## Calculated density of states near the Fermi level and surface energy of films that contain platinum

The table lists the density of states near the Fermi level and surface energy of 10 films that contain platinum. All values were calculated with PBEsol in Quantum ESPRESSO 7.5.

```
crystal,crystal structure,film,DOS within 0.2 eV of the Fermi level (states/eV per atom),surface energy (J/m²)
VPt2(010),Immm,3.8 Å,1.794,3.0
Ni2Pd3PtSi3(010),Amm2,5.3 Å,0.354,2.2
SrPtSi(001),P2_13,9.7 Å,0.527,1.3
ZnPt3(111),Cu3Au type,11.2 Å,0.879,1.7
PtTe2(10-10),CdI2 type,10.5 Å,0.347,0.7
CoNiPt(100),P4/nmm,3.9 Å,1.409,2.5
FePt(11-20),R-3m,9.4 Å,0.885,2.3
PtRu2(001),Immm,16.3 Å,1.268,3.7
Ni6Pt(100),C2/m,15.0 Å,1.650,2.7
CrPtSb2(10-10),P-3m1,10.7 Å,0.488,0.8
```

Crystals with a higher surface energy mostly have a higher density of states near the Fermi level. Ni2Pd3PtSi3(010) is an exception. Its surface energy is higher than that of SrPtSi(001) (2.2 J/m² against 1.3 J/m²). But its density of states near the Fermi level is lower: 0.354 states/eV per atom against 0.527 states/eV per atom.

PtRu2(001) and Ni6Pt(100) are another exception. PtRu2(001) has the higher surface energy (3.7 J/m² against 2.7 J/m²), but its density of states near the Fermi level is lower: 1.268 states/eV per atom against 1.650 states/eV per atom. The largest value of the surface energy is 3.7 J/m², for PtRu2(001). The smallest is 0.7 J/m², for PtTe2(10-10).